# Table of maximum zone-centre phonon frequency without LO shift and mean nearest-neighbour distance for crystals of space group P4mm

Here are 9 crystals of space group P4mm with their maximum zone-centre phonon frequency without LO shift and mean nearest-neighbour distance. The values were calculated with PET-OMAD-S, using UPET 0.3.1. The mean atomic mass column did not need any calculation, since it comes straight from the chemical formula.

\begin{tabular}{lrrr}
\hline
crystal & max. phonon at Γ, no LO shift (cm⁻¹) & mean nearest-neighbour distance (Å) & mean atomic mass (u) \\
\hline
Li2PbBiSb & 357.33 & 2.91 & 110 \\
Hf2Ge2SeS & 255.26 & 2.67 & 102 \\
Li2PbBiN & 570.69 & 2.34 & 89 \\
BaCu2AsP & 292.11 & 2.49 & 74 \\
WMoS6 & 529.41 & 2.21 & 59 \\
Ca6As2Br3Cl3 & 241.56 & 2.85 & 53 \\
Ti2CdN2 & 646.24 & 2.04 & 47 \\
Mg2ZnGeS4 & 284.72 & 2.56 & 39 \\
Y2ScAlN4 & 783.62 & 2.12 & 38 \\
\hline
\end{tabular}

As a rough guide, the crystals whose mean nearest-neighbour distance is larger are mostly the ones whose maximum zone-centre phonon frequency without LO shift is lower. The tendency does not hold for Li2PbBiSb and Hf2Ge2SeS. Although Li2PbBiSb has a larger mean nearest-neighbour distance (2.91 Å against 2.67 Å), its maximum zone-centre phonon frequency without LO shift (357.33 cm⁻¹) is higher than that of Hf2Ge2SeS (255.26 cm⁻¹). The mean nearest-neighbour distance ranges from 2.04 Å for Ti2CdN2 up to 2.91 Å for Li2PbBiSb.